# Table of ionisation energy, surface energy, electron affinity and mean nearest-neighbour distance for films with (100) faces that contain oxygen

The following table holds calculated ionisation energy, surface energy, electron affinity and mean nearest-neighbour distance for 11 films with (100) faces that contain oxygen. The calculations used r2SCAN and were run in the unnamed plane-wave code.

| crystal | crystal structure | film | ionisation energy (eV) | surface energy (J/m²) | electron affinity (eV) | mean nearest-neighbour distance (Å) |
|---|---|---|---|---|---|---|
| Ba2Sr2P2O(100) | I4/mmm | 12.1 Å | 2.25 | 0.85 | 2.108 | 2.7658 |
| ThSeO(100) | P4/nmm | 10.0 Å | 4.50 | 1.14 | 2.667 | 2.5632 |
| SrBiIO2(100) | Cmcm | 5.9 Å | 6.56 | 0.73 | 3.419 | 2.4487 |
| Ba2PdO3(100) | Immm | 7.7 Å | 1.82 | 1.03 | 1.790 | 2.1745 |
| CsRbO2(100) | Imm2 | 4.2 Å | 2.00 | 0.35 | 0.538 | 2.0991 |
| Na3BiO4(100) | I-42m | 10.5 Å | 6.11 | 0.78 | 4.808 | 2.0845 |
| Sr2TaGaO6(100) | I4/m | 5.5 Å | 5.11 | 1.15 | 1.204 | 1.9841 |
| YTaO4(100) | P2_1 | 5.1 Å | 6.98 | 1.22 | 3.486 | 1.9682 |
| KAg2AsO4(100) | I-42m | 5.9 Å | 5.52 | 0.39 | 4.198 | 1.9498 |
| TiWO5(100) | Pmn2_1 | 9.4 Å | 6.84 | 0.85 | 5.333 | 1.7771 |
| LiSiNO(100) | Pca2_1 | 10.5 Å | 6.18 | 1.76 | 2.034 | 1.6895 |

As a tendency, the electron affinity is larger in those crystals whose ionisation energy is higher. Compare SrBiIO2(100) and Na3BiO4(100): the first has the higher ionisation energy, 6.56 eV against 6.11 eV, but its electron affinity is smaller, 3.419 eV against 4.808 eV. Likewise, Sr2TaGaO6(100) has the higher ionisation energy when compared with Ba2Sr2P2O(100) (5.11 eV against 2.25 eV), but the electron affinity of Sr2TaGaO6(100), 1.204 eV, is smaller than that of Ba2Sr2P2O(100), 2.108 eV. For Na3BiO4(100) and LiSiNO(100), the ionisation energy is almost the same (6.11 eV and 6.18 eV), while the electron affinity is 4.808 eV for the first and 2.034 eV for the second.